## A look at net spin moment per atom and band gap across crystals of space group R32

We calculated net spin moment per atom and band gap for 8 crystals of space group R32 with SCAN, using VASP, and put the results in the table below. The atomic positions and cells were relaxed with PBE first. Just to be clear, the mean atomic mass comes from the formula, not from the calculations.

```
crystal    net moment per atom (μB)  band gap (eV)  mean atomic mass (u)
LiFeC2O6                       0.50           1.22                    18
Sc2TiAlO6                      0.10           1.12                    26
LuSc2TiO6                      0.10           0.93                    41
YSc2TiO6                       0.10           0.91                    32
LiVC2O6                        0.20           0.00                    18
Sc2TiBiO6                      0.10           0.00                    44
CaHfRu2O6                      0.00           0.00                    52
LiMnC2O6                       0.40           0.00                    18
```

There's no obvious trend connecting mean atomic mass with band gap in these data.

Calculations like these don't tell us whether all of these crystals can actually be made. Some of them exist only on paper.